The table lists the density and volume per atom of 12 crystals of four elements, as calculated with LDA in SIESTA.

| crystal | density (g/cm³) | volume per atom (Å³) |
|---|---|---|
| InCuSnO4 (Imma) | 6.884 | 12.44 |
| Ta2PdP3F3 (Cm) | 7.547 | 15.11 |
| LiZnAgS2 (I-4m2) | 5.000 | 16.23 |
| In2Ni3Ag3Sb2 (Pmm2) | 8.801 | 18.35 |
| VReTe2S2 (P-6m2) | 8.195 | 18.79 |
| NbSi4Ge4C (R3m) | 4.450 | 18.95 |
| Ga6As4PN (Cm) | 5.308 | 19.89 |
| Si4Ge3Sn2C (Cm) | 4.626 | 20.81 |
| AlPd3Bi2I2 (I-4m2) | 8.844 | 23.89 |
| ZnCd3Se2S2 (Cm) | 5.278 | 24.56 |
| Ge2BiSb3Se8 (R3m) | 6.428 | 24.94 |
| In4Sb2AsP (P3m1) | 5.580 | 30.08 |

For AlPd3Bi2I2, a density of 8.844 g/cm³ is calculated, which is the highest in the table. The lowest density is that of NbSi4Ge4C, 4.450 g/cm³. The density cannot be told from the volume per atom here, since no clear relation between the two is found. Mean atomic mass divided by volume per atom gives the density. When u and Å³ are used, multiplication by 1.6605 yields g/cm³.